### Results for silicon vacancies in crystals that contain carbon: defect formation energy and density of states near the Fermi level

For 14 silicon vacancies in crystals that contain carbon, defect formation energy and density of states near the Fermi level were calculated with PBE using VASP. The results are given below.

```
crystal    crystal structure                                       defect  defect formation energy (eV)  DOS within 0.4 eV of the Fermi level (states/eV per atom)
W2SiC               P6_3/mmc                 Si vacancy, cell of 31 atoms                         0.814                                                        0.5
Si4GeC3                 Amm2   Si vacancy (next to 3 C), cell of 31 atoms                        −0.542                                                        0.1
MoSi3C4                 P3m1   Si vacancy (site 1 of 3), cell of 31 atoms                         6.390                                                        0.3
Si6Ge5C                 P3m1   Si vacancy (site 6 of 6), cell of 35 atoms                         2.831                                                        0.2
Si7C                   P-43m  Si vacancy (next to 4 Si), cell of 31 atoms                         2.013                                                        0.1
Si4GeSnC4               P3m1   Si vacancy (site 1 of 4), cell of 29 atoms                        −1.522                                                        0.1
TaSiC2                   R3m                 Si vacancy, cell of 27 atoms                         3.237                                                        0.3
Si8GeC3                   Cm   Si vacancy (site 4 of 8), cell of 35 atoms                         0.118                                                        0.2
Ta3NbSiC3               Immm                 Si vacancy, cell of 31 atoms                        −3.123                                                        0.4
WSiC2                 P6_3mc                 Si vacancy, cell of 31 atoms                         3.879                                                        0.4
HgSiSeC                    –          Si vacancy, sheet, cell of 35 atoms                         0.139                                                        0.4
SiGePbC                  R3m                 Si vacancy, cell of 27 atoms                         0.853                                                        0.3
TaSi3C4                 P3m1   Si vacancy (site 2 of 3), cell of 31 atoms                         5.505                                                        0.3
Si7Ge2C5                  Cm   Si vacancy (site 7 of 7), cell of 27 atoms                         0.324                                                        0.1
```

The Si vacancy in MoSi3C4 has the highest defect formation energy, at 6.390 eV. The Si vacancy in Ta3NbSiC3 has the lowest, at −3.123 eV. In this table, defect formation energy and density of states near the Fermi level appear unrelated.